The table below gives calculated lattice parameter a, minimum direct gap and formation energy for 14 crystals of space group P3m1 that contain nitrogen, obtained with LDA as implemented in CP2K 2026.2.

| crystal | a (Å) | minimum direct gap (eV) | formation energy (eV/atom) |
|---|---|---|---|
| Al2GaB3N6 | 2.83 | 3.7 | -1.164 |
| Al2BN3 | 2.91 | 4.1 | -1.432 |
| Al4InBN6 | 3.06 | 1.3 | -1.216 |
| Al2InBN4 | 3.07 | 1.3 | -0.952 |
| MgSiN2 | 3.07 | 1.8 | -1.122 |
| Al2GaN3 | 3.10 | 3.2 | -1.440 |
| AlGa5N6 | 3.15 | 2.2 | -0.966 |
| Al2InN3 | 3.20 | 1.3 | -1.135 |
| Ga5InN6 | 3.22 | 0.9 | -0.664 |
| In2BN3 | 3.22 | 0.5 | -0.060 |
| ScGaN2 | 3.31 | 2.4 | -1.386 |
| YAl2InN4 | 3.34 | 1.4 | -1.233 |
| YAlN2 | 3.44 | 2.6 | -1.586 |
| YScIn2N4 | 3.63 | 0.8 | -1.091 |

As a rule, though not without exception, a higher formation energy is accompanied by a smaller minimum direct gap in this set. AlGa5N6 and Al4InBN6 go against this tendency. The formation energy of AlGa5N6 is higher (-0.966 eV/atom compared with -1.216 eV/atom), but its minimum direct gap, at 2.2 eV, is larger than the 1.3 eV of Al4InBN6.